**Results for sheets that contain selenium: band gap, energy above the bulk and mean nearest-neighbour distance**

This table contains band gap, energy above the bulk and mean nearest-neighbour distance of 8 sheets that contain selenium, computed at the r2SCAN+D3(BJ)-ATM level with the unnamed code.

| crystal | form | band gap (eV) | energy above the bulk (J/m²) | mean nearest-neighbour distance (Å) |
|---|---|---|---|---|
| Nb2PdSe2S4 | single layer | 0.00 | 0.330 | 2.43 |
| ZrHf2Se6 | 3 layers | 0.82 | 0.281 | 2.67 |
| MoTeSe | 3 layers | 1.14 | 0.305 | 2.59 |
| Sn2SeS3 | 3 layers | 1.21 | 0.234 | 2.59 |
| Ga2TeSe | 2 layers | 1.37 | 0.222 | 2.50 |
| InSe | 2 layers | 1.52 | 0.216 | 2.64 |
| MoSeS | single layer | 1.68 | 0.303 | 2.44 |
| W2SeS3 | single layer | 1.89 | 0.322 | 2.42 |

Crystals with a larger mean nearest-neighbour distance mostly have a lower energy above the bulk. Not all crystals follow this pattern. For ZrHf2Se6, the mean nearest-neighbour distance is 2.67 Å and thus larger than the 2.50 Å of Ga2TeSe, while the energy above the bulk of ZrHf2Se6 (0.281 J/m²) is higher than that of Ga2TeSe (0.222 J/m²). Averaged over the 4 crystals that contain sulfur, the energy above the bulk is 0.297 J/m². The remaining crystals average 0.256 J/m².